Using the unnamed code with PBEsol, band gap and mean nearest-neighbour distance were computed for 11 films that contain sulfur, and these values make up the table below.

| crystal | crystal structure | film | band gap (eV) | mean nearest-neighbour distance (Å) |
|---|---|---|---|---|
| Ra4Ba6Sr5S15(100) | – | 11 Å, Ra at the surface | 1.724 | 2.9923 |
| Sn3Te2S(10-10) | P-3m1 | 7.5 Å | 0.474 | 2.7999 |
| Sn4S5(001) | I4/m | 11.1 Å | 0.000 | 2.6334 |
| Mg4Se3S(11-20) | P-6m2 | 8.9 Å | 2.290 | 2.5182 |
| Hf3As2S3(10-10) | P-62m | 18.5 Å | 0.000 | 2.4987 |
| Mg5Zn10Te9S6(100) | – | 11 Å, S at the surface | 1.339 | 2.4707 |
| NaCrS2(11-20) | R-3m | 3.5 Å | 0.000 | 2.3885 |
| PdSeS(010) | Pca2_1 | 17.6 Å | 0.000 | 2.2691 |
| Mg2AlAgS4(100) | I-42m | 5.7 Å | 1.709 | 2.2635 |
| Ti3S2O4(001) | – | 7 Å, S at the surface | 1.068 | 2.0098 |
| Zr5Si5S4O16(001) | – | 13 Å, S at the surface | 1.329 | 1.7976 |

The mean nearest-neighbour distance ranges from 1.7976 Å for Zr5Si5S4O16(001) up to 2.9923 Å for Ra4Ba6Sr5S15(100). If the crystals are sorted by mean nearest-neighbour distance, the band gap column does not follow in any clear way. Similar mean nearest-neighbour distance does not guarantee similar band gap, as Hf3As2S3(10-10) (2.4987 Å, 0.000 eV) and Mg5Zn10Te9S6(100) (2.4707 Å, 1.339 eV) show.